Calculated formation energy and density of crystals that contain tellurium

For 11 crystals that contain tellurium we compute the formation energy and density with PET-OMAD-S, using UPET 0.3.1, and collect the results in the table below.

```
crystal           formation energy (eV/atom)  density (g/cm³)
Al2HgTe4 (P-42m)                     -0.3260              5.7
In2Cu2Te3S (C2)                      -0.2730              5.9
NbSbTe4 (Cmmm)                        0.0447              6.2
In2Te5 (I4/m)                        -0.2021              6.2
Cu3SbTe4 (P-43m)                      0.0544              7.1
CdSnPbTe3 (I4mm)                     -0.2980              7.4
ZnHg6Te6Se (R3m)                     -0.1641              7.6
Hg6TeSe3S2 (C2)                      -0.1785              7.9
Hg5TeSe4 (I-4m2)                     -0.1824              8.0
Hg6TeSe5 (R3)                        -0.1851              8.0
Pt2RuTe6 (C2/m)                      -0.2877              9.6
```

The data reveal no systematic link between the density and the formation energy. The density spans a range from 5.7 g/cm³ for Al2HgTe4 to 9.6 g/cm³ for Pt2RuTe6. Averaged over the 4 crystals that contain selenium, the density is 7.9 g/cm³. For the rest of the table it is 6.9 g/cm³.